We calculate the distance to the site's neighbours and change in volume per atom of 13 point defects in crystals that contain germanium with rev-vdW-DF2 in VASP, and the following table reports the results.

| crystal | crystal structure | defect | mean distance to neighbours (Å) | change in volume (%) |
|---|---|---|---|---|
| GeSn6C5 | P3m1 | 20% N | 2.22 | 1.7 |
| Ge4Se3S | Pm | 12.5% Sb | 2.81 | 1.6 |
| Ge3SnSe3S | Pm | 16.7% Sb | 2.89 | 1.5 |
| GeSnTeSe | Pmn2_1 | 25% Sb | 3.10 | 0.4 |
| Si3Ge5Sn3C | P3m1 | 6.67% Al | 2.50 | 0.4 |
| ScGe2SbSe5 | P3m1 | 12.5% Ga | 2.83 | -0.3 |
| GeBiSbTe4 | R3m | Ga-doped, cell of 28 atoms | 2.85 | -0.5 |
| ScInGe2Te5 | P3m1 | 20% Sb | 2.72 | -1.1 |
| GeSb2Te2Se2 | R3m | Zn-doped, cell of 28 atoms | 3.00 | -1.3 |
| Ge2Sn2Se3S | Pm | 8.33% As | 2.69 | -1.3 |
| Ge2TeS | R3m | 14.3% N | 1.97 | -1.4 |
| Ge2SnTe2Se | P3m1 | P-doped, cell of 24 atoms | 2.75 | -2.0 |
| GeS | Pnma | 25% Li | 2.62 | -11.2 |

The change in volume per atom spans a range from -11.2 % for GeS with 25% Li to 1.7 % for GeSn6C5 with 20% N. The data reveal no systematic link between the change in volume per atom and the distance to the site's neighbours.